# Computed density of states near the Fermi level, maximum atomic spin moment, distance to the site's neighbours and change in volume per atom for point defects in crystals that contain nickel

Here are density of states near the Fermi level, maximum atomic spin moment, distance to the site's neighbours and change in volume per atom of 13 point defects in crystals that contain nickel. Every number comes from a PBEsol calculation in VASP.

```
crystal,crystal structure,defect,DOS within 0.4 eV of the Fermi level (states/eV per atom),max. spin moment of an atom (μB),mean distance to neighbours (Å),change in volume (%)
MnNiSb,half-Heusler,12.5% Ge,0.3,3.62,2.45,-2.01
Al3Ni2Cu,P4mm,"Mn-doped, cell of 24 atoms",0.4,0.78,2.70,0.07
Co2NiS4,spinel,"Cr-doped, cell of 28 atoms",0.5,2.02,2.17,1.42
MnNi2Sn,Heusler,25% Sb,0.6,3.48,2.56,0.04
Co3NiSi4,P4/mmm,8.33% Fe,0.7,0.89,2.40,0.29
CoNi2Cu3,P3m1,12.5% Ga,0.8,1.59,2.51,1.25
Fe3NiB2,Cmcm,"Zn-doped, cell of 24 atoms",0.8,1.82,2.49,1.23
Fe2Co6NiSi3,P-3m1,16.7% Ge,0.9,2.74,2.58,0.87
FeCo2Ni,P4/mmm,12.5% Al,1.0,2.57,2.49,0.23
Fe4CoNi3,Cmmm,16.7% Pt,1.0,2.56,2.55,3.39
MnCo4Ni3,P-4m2,25% Fe,1.2,2.84,2.46,0.42
Co3Ni4Pt,P4/mmm,12.5% Cu,1.2,1.73,2.55,0.57
Ni,hcp,2.78% Pt,1.6,0.67,2.51,1.58
```

Distance to the site's neighbours and density of states near the Fermi level show no clear relation in this table. The distance to the site's neighbours of Mn-doped Al3Ni2Cu is the largest in the set (2.70 Å), and that of Cr-doped Co2NiS4 is the smallest (2.17 Å).